# Crystals of three elements compared by volume per atom and net spin moment per atom

This memo covers 13 crystals of three elements. Their volume per atom and net spin moment per atom come from PBE+U calculations run in VASP 6.6.1 and are given in the table that follows. Note for newcomers: the mean atomic mass column comes from the chemical formula, not from the calculations.

| crystal | volume per atom (Å³) | mean atomic mass (u) | net moment per atom (μB) |
|---|---|---|---|
| GdAlPb (Cmcm) | 25.8 | 130.5 | 0.00 |
| Eu6Ag23P (Fm-3m) | 22.0 | 114.1 | 1.44 |
| Cs2NiF4 (I4/mmm) | 19.3 | 57.2 | 0.00 |
| Eu2Cu3Si5 (Ibam) | 17.3 | 63.5 | 1.39 |
| CrI2O7 (Cmcm) | 15.6 | 41.8 | 0.20 |
| Gd2Ni3Si5 (Ibam) | 15.3 | 63.1 | 0.00 |
| MnSeO5 (C2/c) | 13.3 | 30.6 | 0.43 |
| SrFe3O4 (R-3c) | 12.9 | 39.9 | 0.00 |
| Li3V6O16 (Pm) | 11.6 | 23.3 | 0.04 |
| Co2Os2O7 (Fd-3m) | 11.3 | 55.5 | 0.36 |
| Fe4W2O9 (P-3c1) | 11.3 | 49.0 | 0.93 |
| Cr3Co3O8 (R-3m) | 10.5 | 32.9 | 0.21 |
| MnCoO2 (R-3m) | 10.5 | 36.5 | 0.50 |

In most rows, a larger volume per atom is paired with a higher mean atomic mass. Treat this as a tendency, not a rule. A counterexample: MnSeO5 (volume per atom 13.3 Å³, mean atomic mass 30.6 u) and Co2Os2O7 (volume per atom 11.3 Å³, mean atomic mass 55.5 u). The volume per atom of MnSeO5 is larger, yet its mean atomic mass is lower. The mean volume per atom is 12.1 Å³ among the 8 crystals that contain oxygen and 19.9 Å³ among those that do not.